**Calculated change in volume per atom and density of states near the Fermi level for point defects in crystals that contain hafnium**

Listed here are 10 point defects in crystals that contain hafnium with their change in volume per atom and density of states near the Fermi level. These are calculated values, obtained with PBEsol in VASP 6.6.1, not measurements.

```
crystal	crystal structure	defect	change in volume (%)	DOS within 0.4 eV of the Fermi level (states/eV per atom)
Zr2Hf3N5	Immm	10% C	0.83	0.293
Hf6Ni16Ge7	Fm-3m	Sn-doped, cell of 29 atoms	1.97	0.603
HfTi3C3N	R3m	Bi-doped, cell of 32 atoms	2.60	0.186
ZrHfAl4C5	R3m	6.67% N	-0.86	0.101
Sr2HfCrO6	Fm-3m	Sc-doped, cell of 40 atoms	2.68	0.259
HfTi3Si4	Pm	12.5% As	0.76	0.408
HfTi3Be4Si4	P2/m	Nb-doped, cell of 24 atoms	0.36	0.270
Hf2Ti2C3N	R-3m	16.7% P	5.28	0.281
Hf2CN	R-3m	12.5% Sn	1.33	0.278
ZrHfN2	P-6m2	25% O, −1.2% biaxial strain in the (0001) plane	0.98	0.308
```

Among these crystals the change in volume per atom is largest for Hf2Ti2C3N with 16.7% P and smallest for ZrHfAl4C5 with 6.67% N, with values of 5.28 % and −0.86 %. No clear connection between the change in volume per atom and the density of states near the Fermi level can be seen in these data.